Band gap, density of states near the Fermi level, mean nearest-neighbour distance and density in crystals of space group P-4m2, computed values

Using SIESTA with revPBE, band gap, density of states near the Fermi level, mean nearest-neighbour distance and density were calculated for 7 crystals of space group P-4m2. The table gives the results.

| crystal | band gap (eV) | DOS within 0.2 eV of the Fermi level (states/eV per atom) | mean nearest-neighbour distance (Å) | density (g/cm³) |
|---|---|---|---|---|
| CoNi3PdPt3 | 0.000 | 1.217 | 2.61 | 14.2 |
| HfTaO4 | 0.000 | 0.693 | 2.06 | 10.4 |
| GaIn3Pt2 | 0.000 | 0.427 | 2.77 | 10.0 |
| Na4Tl3Cd | 0.000 | 0.304 | 3.32 | 5.9 |
| Ge3C | 0.000 | 0.109 | 2.22 | 5.2 |
| GaSbP2 | 0.000 | 0.406 | 2.52 | 3.9 |
| Al2PN | 0.000 | 0.071 | 2.09 | 2.7 |

A higher density tends to come with a higher density of states near the Fermi level in this set. Compare Na4Tl3Cd with GaSbP2. The density of Na4Tl3Cd is 5.9 g/cm³, that of GaSbP2 3.9 g/cm³, and yet the density of states near the Fermi level of Na4Tl3Cd (0.304 states/eV per atom) is lower than that of GaSbP2 (0.406 states/eV per atom).